Band gap, elastic constant C13 and longitudinal speed of sound of crystals of two elements

Using CP2K 2026.2 with LDA, we computed the band gap, elastic constant C13 and longitudinal speed of sound of 7 crystals of two elements. The table gives the values.

```
crystal,band gap (eV),C13 (GPa),longitudinal speed of sound (km/s)
MnSi2 (I4/mcm),0.0,102.13,8.51
Ni2Sn (P6_3/mmc),0.0,95.35,4.95
Si3C (P3m1),0.0,87.60,8.41
Al2Co (CdI2 type),0.0,60.16,6.64
AlP (wurtzite),1.8,44.40,7.96
SiSn (R-3m),0.0,37.45,4.56
Sn3P4 (P6_3/m),0.0,29.62,3.96
```

On the whole, the elastic constant C13 tended to be higher where the longitudinal speed of sound was higher. AlP and Ni2Sn went against the tendency. The longitudinal speed of sound was higher for AlP (7.96 km/s) than for Ni2Sn (4.95 km/s), while the elastic constant C13 of AlP (44.40 GPa) was lower than that of Ni2Sn (95.35 GPa).

As a rule, LDA band gaps are smaller than measured ones.